**Volume per atom, shear modulus and Poisson's ratio in a set of crystals of three elements**

All values in the table are calculated results: the volume per atom, shear modulus and Poisson's ratio of 14 crystals of three elements, obtained with PET-OMat-S in UPET.

```
crystal      structure  volume per atom (Å³)  shear modulus (GPa)  Poisson's ratio
CsLiBr2         P4/nmm                34.691                    5           0.3328
ZnIn3Pt2           R3m                21.551                   15           0.4196
CoRuSi    half-Heusler                13.844                   31           0.4126
AlCuAg            P3m1                15.127                   32           0.3660
Si2PbN4         P2_1/m                13.250                   59           0.3319
NiWSi4            C2/m                14.387                   60           0.3355
MoGeO5          Pmn2_1                12.665                   63           0.3208
TiFe2Mo         P4/mmm                12.879                   87           0.3073
Sc4In3N7          C2/m                12.178                  110           0.2453
TiTaSi4           F222                14.448                  116           0.2078
Mo3As2P          P-62c                15.694                  120           0.2401
Re3MoO12          Cmmm                13.678                  125           0.2659
W4MoN5           P-6m2                10.327                  134           0.3342
V3CN2             C2/m                 8.861                  164           0.2652
```

ZnIn3Pt2 comes out with the highest Poisson's ratio in the table, 0.4196, while TiTaSi4 has the lowest, 0.2078. Crystals with a higher Poisson's ratio mostly have a lower shear modulus.

One case that goes against this is W4MoN5 compared with TiFe2Mo. With a Poisson's ratio of 0.3342 against 0.3073, W4MoN5 has the higher Poisson's ratio, but its shear modulus of 134 GPa is higher than the 87 GPa of TiFe2Mo. The same thing happens with AlCuAg and CsLiBr2. Even though AlCuAg has the higher Poisson's ratio, at 0.3660 versus 0.3328, its shear modulus is higher: 32 GPa for AlCuAg and 5 GPa for CsLiBr2. Although Si2PbN4 and W4MoN5 are very close in Poisson's ratio, at 0.3319 and 0.3342, their shear moduli of 59 GPa and 134 GPa are far apart.